The values of maximum atomic spin moment and Fermi velocity shown here for 12 crystals of two elements were obtained from calculations with rSCAN, run in GPAW. The geometries of the crystals come from an earlier relaxation with PBEsol.

| crystal | structure | max. spin moment of an atom (μB) | mean Fermi velocity (×10⁵ m/s) |
|---|---|---|---|
| CoPd | CsCl type | 2.11 | 4.25 |
| CoPd | R-3m | 2.11 | 3.90 |
| BeCo | CsCl type | 0.51 | 3.80 |
| Co3W | Cu3Au type | 0.48 | 3.37 |
| AlCo | R-3m | 1.11 | 3.27 |
| NiCu | P3m1 | 0.66 | 3.08 |
| Ni2Pd | CdI2 type | 0.90 | 3.07 |
| Co3Mo | Cu3Au type | 0.53 | 3.00 |
| CrN | rock salt | 2.57 | 2.37 |
| NiO | zinc blende | 1.63 | 2.08 |
| CePt | CsCl type | 0.74 | 1.96 |
| CeGa2 | P6/mmm | 0.53 | 1.07 |

Among these crystals, CrN has the largest maximum atomic spin moment, 2.57 μB, and Co3W has the smallest, 0.48 μB. Within this set, there is no evident tendency linking Fermi velocity with maximum atomic spin moment. The 3 crystals that contain palladium have a mean maximum atomic spin moment of 1.71 μB, compared with 0.97 μB for the others.